None of the values in this table are measured. The formation energy and volume per atom of these 12 crystals with the cubic perovskite structure come from MACE-MPA-0+D3(BJ) calculations carried out in MACE. The mean atomic mass follows from the formula of each crystal and was not calculated.

```
crystal  mean atomic mass (u)  formation energy (eV/atom)  volume per atom (Å³)
YAlO3                   32.78                     -3.4593                10.008
AlBiO3                  56.79                     -2.2777                10.809
LaAlO3                  42.78                     -3.5781                10.880
CaTiO3                  27.19                     -3.3174                11.533
LaGaO3                  51.33                     -2.8946                11.752
SrTiO3                  36.70                     -3.3901                12.024
SrZrO3                  45.37                     -3.4325                14.546
PbZrO3                  69.28                     -2.5920                14.657
CsZnCl3                 60.93                     -1.6713                24.918
TlPbI3                 158.46                     -0.8102                47.745
RbPbI3                 134.67                     -1.2149                49.989
NaPbI3                 122.18                     -0.9304                50.486
```

If we sort the table by volume per atom, NaPbI3 comes out on top with 50.486 Å³ and YAlO3 at the bottom with 10.008 Å³. You will see that volume per atom and mean atomic mass tend to rise together: where the volume per atom is larger, the mean atomic mass is mostly higher as well. A counterexample is SrTiO3, which has a larger volume per atom than AlBiO3 (12.024 Å³ against 10.809 Å³) and still a mean atomic mass that is lower (36.70 u against 56.79 u). It helps to group the crystals. Those that contain iodine, 3 in all, have a mean volume per atom of 49.407 Å³, while the others come to 13.459 Å³.